## Calculated defect formation energy and density of states near the Fermi level of silicon interstitials in crystals that contain silicon

The table below lists the defect formation energy and density of states near the Fermi level of 14 silicon interstitials in crystals that contain silicon, all calculated with r2SCAN in VASP.

\begin{tabular}{lrrrr}
\hline
crystal & crystal structure & defect & defect formation energy (eV) & DOS within 0.4 eV of the Fermi level (states/eV per atom) \\
\hline
Si3Ge3Sn2 & Pm & Si interstitial, cell of 33 atoms & 2.732 & 0.084 \\
Si5C & P2/m & Si interstitial, cell of 25 atoms & 1.656 & 0.125 \\
SnGeSiC & Pm & Si interstitial, cell of 25 atoms & 4.432 & 0.203 \\
SrAg2Si2 & I4/mmm & Si interstitial, cell of 26 atoms & 2.900 & 0.235 \\
CoNi3Si8 & Cmmm & Si interstitial, cell of 25 atoms & 5.155 & 0.268 \\
Pt2SiGe & Pm & Si interstitial, cell of 33 atoms & 3.725 & 0.295 \\
PtSi & Pnma & Si interstitial, cell of 33 atoms & 5.243 & 0.296 \\
Hf2PtIrSi2 & Pmc2\_1 & Si interstitial, cell of 25 atoms & 4.347 & 0.303 \\
BaSi2 & CdI2 type & Si interstitial, cell of 55 atoms & 2.899 & 0.320 \\
ThPt2Si2 & P4/nmm & Si interstitial, cell of 31 atoms & 3.507 & 0.321 \\
LaRhSi3 & I4mm & Si interstitial, cell of 26 atoms & 2.589 & 0.331 \\
Zr2HfTiSi4 & Pm & Si interstitial, cell of 33 atoms & 4.111 & 0.334 \\
LaSi2 & I4\_1/amd & Si interstitial, cell of 31 atoms & 4.280 & 0.426 \\
BaSc4Si3 & P4/mmm & Si interstitial, cell of 33 atoms & -1.098 & 0.546 \\
\hline
\end{tabular}

Of all the crystals here, the Si interstitial in BaSc4Si3 has the highest density of states near the Fermi level (0.546 states/eV per atom) and the Si interstitial in Si3Ge3Sn2 the lowest (0.084 states/eV per atom). In this table, density of states near the Fermi level and defect formation energy show no clear connection. Averaged over the 3 crystals that contain germanium, the density of states near the Fermi level is 0.194 states/eV per atom. Averaged over all the others, it is 0.319 states/eV per atom. Defect energies here describe neutral defects, where atoms are exchanged with the pure elements.